ABINIT was used with LDA to calculate band gaps. The calculations cover 13 crystals of space group P-3m1. The table below gives the results. The crystal structures were relaxed beforehand with PBEsol. The chemical formula alone gives the mean atomic mass. It is listed for reference, not as a calculated result. Calculations with LDA usually underestimate band gaps compared with measurements.

\begin{tabular}{lrr}
\hline
crystal & mean atomic mass (u) & band gap (eV) \\
\hline
MgBe2N2 & 14.07 & 4.08 \\
K3LiCr2O8 & 25.44 & 2.90 \\
SrMg2N2 & 32.85 & 1.87 \\
K3Cr2CuO8 & 29.49 & 1.15 \\
ScGaCu2O4 & 38.22 & 1.06 \\
SrMg2Sb2 & 75.95 & 0.87 \\
BaMg2Sb2 & 85.89 & 0.79 \\
YGaCu2O4 & 43.71 & 0.63 \\
Sc2AlNi3 & 48.83 & 0.00 \\
TaVN2 & 64.98 & 0.00 \\
HfNbC2 & 73.85 & 0.00 \\
HfTaC2 & 95.87 & 0.00 \\
Sc3Au2Rh & 105.29 & 0.00 \\
\hline
\end{tabular}

As a rule, the mean atomic mass is lower in crystals whose band gap is larger. Compare BaMg2Sb2 with Sc2AlNi3. The band gap is 0.79 eV for BaMg2Sb2 and 0.00 eV for Sc2AlNi3, so it is larger for BaMg2Sb2. The mean atomic mass is 85.89 u for BaMg2Sb2 and 48.83 u for Sc2AlNi3, which is higher for BaMg2Sb2. Of the crystals in the table, 4 contain magnesium. Their mean band gap is 1.90 eV. For the rest the mean is 0.64 eV.